The calculations used PBEsol in the unnamed code and cover 9 crystals that contain copper. For each, the table gives the basal-plane phonon-limited resistivity at 300 K, elastic constant C12 and elastic constant C44.

```
crystal    structure  basal-plane phonon-limited resistivity at 300 K (μΩ cm)  C12 (GPa)  C44 (GPa)
Cu2AgPt        I-4m2                                                        3        179      62.66
MgCu2         P6/mmm                                                        5         88      31.12
CuAgSn2        P-3m1                                                        7         73      40.80
Nb3Cu2        I4/mmm                                                       18        155      59.02
Cu3Pd3Sn2      P-6m2                                                       19        123      51.14
HfCu2Si2      I4/mmm                                                       23        121      71.10
Hf2AlCu       P4/mmm                                                       27         91      79.49
Ti5Cu3        P4/mmm                                                       35         84      85.08
Ti2AlCu         P4mm                                                       55         68     102.76
```

There is a tendency for the elastic constant C44 to be higher where the basal-plane phonon-limited resistivity at 300 K is higher. CuAgSn2 and Cu2AgPt run against this tendency. CuAgSn2 has the higher basal-plane phonon-limited resistivity at 300 K of the two (7 μΩ cm against 3 μΩ cm), yet its elastic constant C44 is lower (40.80 GPa against 62.66 GPa).